# Data set: mean nearest-neighbour distance and density of crystals that contain tungsten

The data set covers 10 crystals that contain tungsten. Their mean nearest-neighbour distance and density are computed values, from PET-OMAD-S calculations run in UPET 0.3.1. The mean atomic mass is not a calculated result. It follows directly from the chemical formula.

```json
[
  {"crystal": "WSi3O8", "structure": "C2", "mean atomic mass (u)": 33.0, "mean nearest-neighbour distance (Å)": 1.644, "density (g/cm³)": 3.4},
  {"crystal": "Al2W2SO7", "structure": "Imm2", "mean atomic mass (u)": 47.1, "mean nearest-neighbour distance (Å)": 1.882, "density (g/cm³)": 7.1},
  {"crystal": "TiWO4", "structure": "Pmn2_1", "mean atomic mass (u)": 49.3, "mean nearest-neighbour distance (Å)": 1.947, "density (g/cm³)": 7.6},
  {"crystal": "NaW2O6", "structure": "Fm-3m", "mean atomic mass (u)": 54.1, "mean nearest-neighbour distance (Å)": 2.009, "density (g/cm³)": 7.1},
  {"crystal": "Ag2W3O9", "structure": "P-3m1", "mean atomic mass (u)": 65.1, "mean nearest-neighbour distance (Å)": 2.041, "density (g/cm³)": 8.7},
  {"crystal": "NbW2MoSi8", "structure": "P2/m", "mean atomic mass (u)": 65.1, "mean nearest-neighbour distance (Å)": 2.608, "density (g/cm³)": 7.9},
  {"crystal": "TaW3O8", "structure": "Pmmm", "mean atomic mass (u)": 71.7, "mean nearest-neighbour distance (Å)": 1.976, "density (g/cm³)": 10.7},
  {"crystal": "TaW2MoP4", "structure": "Cm", "mean atomic mass (u)": 96.1, "mean nearest-neighbour distance (Å)": 2.447, "density (g/cm³)": 11.0},
  {"crystal": "TaWC2", "structure": "Fd-3m", "mean atomic mass (u)": 97.2, "mean nearest-neighbour distance (Å)": 2.192, "density (g/cm³)": 15.2},
  {"crystal": "W5Si3", "structure": "I4/mcm", "mean atomic mass (u)": 125.4, "mean nearest-neighbour distance (Å)": 2.507, "density (g/cm³)": 14.7}
]
```

NbW2MoSi8 has the largest mean nearest-neighbour distance of all entries, at 2.608 Å. At the other end is WSi3O8, with 1.644 Å. In most cases, the entries with a higher mean atomic mass are also those with a larger mean nearest-neighbour distance. The trend does not hold for TaWC2 and NbW2MoSi8. Although TaWC2 has the higher mean atomic mass of the two (97.2 u versus 65.1 u), its mean nearest-neighbour distance of 2.192 Å is smaller than that of NbW2MoSi8 (2.608 Å).